Using VASP with r2SCAN+D4, I calculated the estimated Vickers hardness, elastic constant C11, longitudinal speed of sound and Debye temperature of 7 crystals of two elements, and these are the values.

```json
[
  {"crystal": "GaSb", "estimated Vickers hardness (GPa)": 4.8, "C11 (GPa)": 85.2, "longitudinal speed of sound (km/s)": 4.160, "elastic Debye temperature (K)": 258.61},
  {"crystal": "InP", "estimated Vickers hardness (GPa)": 5.3, "C11 (GPa)": 98.5, "longitudinal speed of sound (km/s)": 4.926, "elastic Debye temperature (K)": 305.67},
  {"crystal": "InN", "estimated Vickers hardness (GPa)": 8.3, "C11 (GPa)": 179.2, "longitudinal speed of sound (km/s)": 5.589, "elastic Debye temperature (K)": 378.44},
  {"crystal": "GaP", "estimated Vickers hardness (GPa)": 8.9, "C11 (GPa)": 144.6, "longitudinal speed of sound (km/s)": 6.397, "elastic Debye temperature (K)": 455.82},
  {"crystal": "AlP", "estimated Vickers hardness (GPa)": 7.9, "C11 (GPa)": 139.6, "longitudinal speed of sound (km/s)": 8.275, "elastic Debye temperature (K)": 568.97},
  {"crystal": "AlN", "estimated Vickers hardness (GPa)": 20.3, "C11 (GPa)": 313.9, "longitudinal speed of sound (km/s)": 10.952, "elastic Debye temperature (K)": 969.09},
  {"crystal": "BN", "estimated Vickers hardness (GPa)": 61.4, "C11 (GPa)": 828.4, "longitudinal speed of sound (km/s)": 16.341, "elastic Debye temperature (K)": 1944.08}
]
```

The sequence by longitudinal speed of sound matches the sequence by Debye temperature entry for entry. I see a steady fall in the longitudinal speed of sound along AlP 8.275 km/s, GaP 6.397 km/s, InP 4.926 km/s, a series in which one element moves down its group. The mean longitudinal speed of sound is 10.961 km/s for the 3 crystals that contain nitrogen and 5.940 km/s for the remaining ones.